# Point defects in crystals that contain selenium: defect formation energy and maximum gap near the Fermi level

For 8 point defects in crystals that contain selenium, the defect formation energy and maximum gap near the Fermi level were calculated at the PBEsol level using VASP. The results are collected in the following table.

```
crystal,crystal structure,defect,defect formation energy (eV),max. gap near the Fermi level (eV)
HfSe2,–,"Se vacancy, sheet, cell of 35 atoms",1.0,0.70
Sb2TeSeS,–,"Te vacancy (3-fold site), sheet, cell of 19 atoms",1.1,0.39
SiSnSe2S2,C2,"S vacancy, +3% biaxial strain in the (001) plane, cell of 29 atoms",1.6,1.51
Zn2CdSe3,P6_3mc,"Zn vacancy (site 2 of 2), cell of 47 atoms",3.1,0.83
Cd2SeS,P-4m2,"S-on-Se antisite, +3% biaxial strain in the (001) plane, cell of 32 atoms",-0.1,0.58
InBiSe3,–,"Bi vacancy, sheet, cell of 19 atoms",2.6,0.62
WSeS,–,"S vacancy, sheet, cell of 35 atoms",3.3,1.33
MgSe2O5,Pbcn,"Mg interstitial, cell of 33 atoms",-1.6,2.57
```

The maximum gap near the Fermi level is largest for the Mg interstitial in MgSe2O5 and smallest for the Te vacancy in Sb2TeSeS, at 2.57 eV and 0.39 eV respectively. Knowing the defect formation energy of a crystal in this table says little about its maximum gap near the Fermi level. The defects carry no charge. Atoms added or removed are exchanged with the pure elements.